### Calculated density of states near the Fermi level and work function of films that contain silicon

The following table gives the density of states near the Fermi level and work function of 8 films that contain silicon, as calculated with PBE in GPAW 26.7.0. The atomic positions and cell shapes were taken from an earlier relaxation with LDA.

| crystal | crystal structure | film | DOS within 0.2 eV of the Fermi level (states/eV per atom) | work function (eV) |
|---|---|---|---|---|
| NiSi(100) | – | 10 Å, Si at the surface | 0.4 | 4.80 |
| Cu3Pt3Si2Sn4(10-10) | – | 11 Å, Si at the surface | 0.4 | 4.70 |
| Si4Ge3C(010) | Cm | 9.2 Å | 0.3 | 4.68 |
| TiSi2(010) | – | 8 Å, Si at the surface | 0.5 | 4.50 |
| Ti2AlSi3(010) | – | 8 Å, Al at the surface | 0.7 | 4.35 |
| W2MoSi5Ge(010) | Fmm2 | 13.6 Å | 0.4 | 4.33 |
| WMoSi4(100) | Cmmm | 4.5 Å | 0.7 | 4.28 |
| TiSi(010) | – | 10 Å, Ti at the surface | 0.7 | 3.65 |

The work function ranged from 3.65 eV for TiSi(010) to 4.80 eV for NiSi(100). On the whole, the work function decreased as the density of states near the Fermi level increased, so that crystals with a higher density of states near the Fermi level mostly had a smaller work function. This did not hold for NiSi(100) and Si4Ge3C(010). The density of states near the Fermi level of NiSi(100), 0.4 states/eV per atom, exceeded that of Si4Ge3C(010), 0.3 states/eV per atom, but the work function of NiSi(100) was larger, at 4.80 eV against 4.68 eV. For the rest of the table the mean work function was 4.56 eV, whereas for the 3 crystals that contain titanium it was 4.17 eV.